### Calculated density of states near the Fermi level and Fermi velocity for a set of crystals of two elements

Here are the calculated density of states near the Fermi level and Fermi velocity for 11 crystals of two elements, obtained with r2SCAN+rVV10 in VASP. Before these calculations, the structures were relaxed with r2SCAN, a different method. For completeness: the mean atomic mass is derived from the formula alone.

| crystal | structure | DOS within 0.2 eV of the Fermi level (states/eV per atom) | mean Fermi velocity (×10⁵ m/s) | mean atomic mass (u) |
|---|---|---|---|---|
| WAs | I4_1md | 0.59 | 4.29 | 129.4 |
| FeSi2 | fluorite | 0.84 | 4.33 | 37.3 |
| ScH2 | fluorite | 0.22 | 5.95 | 15.7 |
| MgHg3 | Cu3Au type | 0.34 | 11.68 | 156.5 |
| MoP | WC type | 0.38 | 6.37 | 63.5 |
| GaSb | I-4m2 | 0.37 | 12.63 | 95.7 |
| IrAs | NiAs type | 0.52 | 7.29 | 133.6 |
| PtRu | WC type | 1.34 | 3.65 | 148.1 |
| ScS | rock salt | 0.52 | 7.49 | 38.5 |
| SnAs | rock salt | 0.31 | 15.05 | 96.8 |
| TaW | Cmme | 0.68 | 6.01 | 182.4 |

SnAs has the highest Fermi velocity in the table (15.05 ×10⁵ m/s). The lowest Fermi velocity belongs to PtRu (3.65 ×10⁵ m/s). On the whole, the density of states near the Fermi level is lower where the Fermi velocity is higher. An exception is ScS: its Fermi velocity is higher than that of ScH2 (7.49 ×10⁵ m/s against 5.95 ×10⁵ m/s), yet its density of states near the Fermi level is higher (0.52 states/eV per atom against 0.22 states/eV per atom). The Fermi velocity of ScH2 is 5.95 ×10⁵ m/s, that of TaW 6.01 ×10⁵ m/s, almost equal. Their densities of states near the Fermi level differ clearly, 0.22 states/eV per atom against 0.68 states/eV per atom.